Table of computed formation energy, lattice parameter b and volume per atom for crystals of space group Pm

For 12 crystals of space group Pm, the formation energy, lattice parameter b and volume per atom given here were obtained from calculations with optB88-vdW, performed in VASP 6.6.1. The mean atomic mass follows from the formula of each compound and is included for reference, not as a calculated result. Calculations of this kind do not establish whether all of these crystals can be synthesized, and some of them exist only as theoretical structures.

| crystal | mean atomic mass (u) | formation energy (eV/atom) | b (Å) | volume per atom (Å³) |
|---|---|---|---|---|
| WMoS4 | 68 | -0.8543 | 3.2234 | 18.677 |
| Pd2PtIrGe4 | 111 | -0.4114 | 3.6796 | 16.676 |
| GeSnSe3S | 77 | -0.2655 | 3.7330 | 24.258 |
| TiTaWN3 | 76 | -1.2589 | 2.9015 | 10.318 |
| PdPt3Si3Ge | 106 | -0.5324 | 3.6280 | 15.869 |
| NiPd2PtGe4 | 95 | -0.3858 | 3.6506 | 16.212 |
| Pd2PtRuGe4 | 100 | -0.3814 | 3.6732 | 16.548 |
| CoPd2PtGe4 | 95 | -0.3693 | 3.5784 | 15.968 |
| Ni4Si3Ge | 49 | -0.3813 | 3.4074 | 12.750 |
| Ga2In2Sb3As | 101 | -0.1329 | 4.4575 | 31.330 |
| GeSnSeS3 | 61 | -0.3767 | 3.6352 | 22.814 |
| NiPtSiGe | 89 | -0.4382 | 3.5679 | 14.805 |

In general, the volume per atom tends to be larger where the lattice parameter b is larger. One deviation concerns PdPt3Si3Ge and WMoS4. The lattice parameter b is larger for PdPt3Si3Ge, at 3.6280 Å against 3.2234 Å, but the volume per atom of PdPt3Si3Ge, 15.869 Å³, is smaller than that of WMoS4, 18.677 Å³.

Among the crystals in the table, Ga2In2Sb3As has the largest volume per atom, at 31.330 Å³, and TiTaWN3 has the smallest volume per atom, at 10.318 Å³. Taken as a group, the 3 crystals that contain sulfur reach a mean volume per atom of 21.916 Å³. The mean for the rest of the table is 16.720 Å³.